## Table of films with (11-20) faces with their ionisation energy and minimum direct gap

The table below lists the ionisation energy and minimum direct gap of 17 films with (11-20) faces, all calculated with RPBE in GPAW. The atomic positions and cells were relaxed with PBEsol first, and the calculations here were run on those structures.

```
crystal            crystal structure                    film  ionisation energy (eV)  minimum direct gap (eV)
GaInAsN(11-20)                  P3m1                   3.6 Å                    5.03                      1.4
MgCd2O3(11-20)                  P3m1                   6.9 Å                    5.52                      1.3
AlAs(11-20)                 wurtzite                  10.0 Å                    5.25                      1.8
AlGa2Sb2P(11-20)                P3m1                   6.3 Å                    4.88                      0.3
In2SbP(11-20)                    R3m                   4.4 Å                    4.84                      1.8
Ga2Te3(11-20)                   R-3m                   4.1 Å                    4.97                      1.2
GaAlP2(11-20)                    R3m                   3.9 Å                    5.76                      2.2
TiSiC2(11-20)                   P3m1                   4.9 Å                    4.11                      0.6
ScGaIn2N4(11-20)                   –  7 Å, Ga at the surface                    5.56                      1.5
Zn4TeS3(11-20)                  P3m1                   3.9 Å                    5.81                      3.3
Ca2IN(11-20)                    R-3m                   3.8 Å                    3.17                      1.3
CdZnS2(11-20)                   P3m1                   5.9 Å                    6.04                      2.4
Hg2SeS(11-20)                   P3m1                   8.5 Å                    5.45                      1.0
MgZnSe2(11-20)                   R3m                   4.1 Å                    6.00                      2.8
Sn2PbTe2Se(11-20)               P3m1                   4.4 Å                    4.49                      1.1
GaAlN2(11-20)                      –  8 Å, Ga at the surface                    5.58                      2.2
ZnCdTe2(11-20)                   R3m                   6.6 Å                    5.11                      1.8
```

CdZnS2(11-20) has the highest ionisation energy in the table (6.04 eV), and Ca2IN(11-20) has the lowest ionisation energy (3.17 eV). As a rule, a higher ionisation energy goes along with a larger minimum direct gap in this table, though it doesn't hold for every pair. A case that breaks the pattern is Hg2SeS(11-20). Its ionisation energy is higher than that of In2SbP(11-20) (5.45 eV vs. 4.84 eV), and still its minimum direct gap is smaller, 1.0 eV against 1.8 eV for In2SbP(11-20). Taking the 4 crystals that contain zinc as one group, their mean ionisation energy is 5.74 eV, while the other crystals average 4.97 eV.